# Crystals of space group P4/mmm: Poisson's ratio, volume per atom and shear modulus

Table entries give the Poisson's ratio, volume per atom and shear modulus for 8 crystals of space group P4/mmm. These values come from PBEsol calculations carried out in VASP.

<table>
<tr><th>crystal</th><th>Poisson's ratio</th><th>volume per atom (Å³)</th><th>shear modulus (GPa)</th></tr>
<tr><td>YScAg2</td><td>0.339</td><td>21.2</td><td>30</td></tr>
<tr><td>Cd3SnS4</td><td>0.305</td><td>20.6</td><td>34</td></tr>
<tr><td>ScAlRh2</td><td>0.297</td><td>14.6</td><td>85</td></tr>
<tr><td>ReWO6</td><td>0.281</td><td>13.6</td><td>129</td></tr>
<tr><td>BaMgS2</td><td>0.264</td><td>26.0</td><td>30</td></tr>
<tr><td>Na2BrF</td><td>0.256</td><td>20.6</td><td>16</td></tr>
<tr><td>CsZn4AsP2</td><td>0.242</td><td>21.4</td><td>26</td></tr>
<tr><td>ScInN2</td><td>0.242</td><td>11.9</td><td>121</td></tr>
</table>

The volume per atom ranges from 11.9 Å³ for ScInN2 to 26.0 Å³ for BaMgS2. The volume per atom and the shear modulus tend to move in opposite directions. The tendency does not hold for BaMgS2 and Na2BrF. Of the two, BaMgS2 has the larger volume per atom, at 26.0 Å³ compared with 20.6 Å³. Its shear modulus, however, is higher: 30 GPa compared with 16 GPa. The 3 crystals that contain scandium have a mean volume per atom of 15.9 Å³. For the others, the mean is 20.4 Å³.